Calculated volume per atom and density are given for 11 crystals that contain cobalt. The calculations used SevenNet-l3i5 and were run in SevenNet.

```
crystal      structure  volume per atom (Å³)  density (g/cm³)
AlCo3C           Pm-3m                 10.33            6.940
Cr2GaCo        Heusler                 12.38            7.799
AlCoCuIr          P3m1                 13.02           10.894
Co3Ge2           P-6m2                 13.00            8.228
NbCo3       Cu3Au type                 12.15            9.213
Al6CoNiRu         P3m1                 15.55            4.516
VCo2Si         Heusler                 11.42            7.155
CoNiSiGe        Pmc2_1                 12.67            7.152
CoRh              P3m1                 12.60           10.664
TiV3Co4Si4          Pm                 12.32            6.166
ZnCo2Ge        Heusler                 11.84            8.969
```

No clear dependence of the volume per atom on the density can be read from the table. The density follows from mean atomic mass over volume per atom. For mass in u and volume in Å³, a factor of 1.6605 converts the result to g/cm³. Al6CoNiRu has the largest volume per atom in this set (15.55 Å³). The smallest value is that of AlCo3C (10.33 Å³).